We calculated the elastic constant C11, mean nearest-neighbour distance and elastic constant C12 for 11 crystals of space group I-4m2 and collected the results in the table below. The method was SevenNet-0+D3(BJ), and the program was SevenNet.

\begin{tabular}{lrrr}
\hline
crystal & C11 (GPa) & mean nearest-neighbour distance (Å) & C12 (GPa) \\
\hline
HfSi2SnO8 & 380.8 & 1.72 & 68 \\
ScTaSiGeO8 & 367.9 & 1.76 & 106 \\
LaTaSi2O8 & 349.5 & 1.75 & 68 \\
Hf2SiSnO8 & 331.5 & 1.85 & 116 \\
ZrHfO4 & 327.1 & 2.08 & 98 \\
Ga5In2N7 & 284.6 & 1.99 & 66 \\
ZrHfS4 & 201.5 & 2.52 & 31 \\
ZrHfSe4 & 141.3 & 2.65 & 28 \\
In3As2P & 88.9 & 2.60 & 37 \\
CdHg4S5 & 70.4 & 2.56 & 41 \\
CdHg4Te5 & 52.0 & 2.83 & 30 \\
\hline
\end{tabular}

Next we compared the elastic constant C11 with the mean nearest-neighbour distance. Crystals with a higher elastic constant C11 mostly had a smaller mean nearest-neighbour distance, though not in every case. Not all crystals followed this. Compared with CdHg4S5, ZrHfSe4 had a higher elastic constant C11, 141.3 GPa against 70.4 GPa, and still a larger mean nearest-neighbour distance, 2.65 Å against 2.56 Å.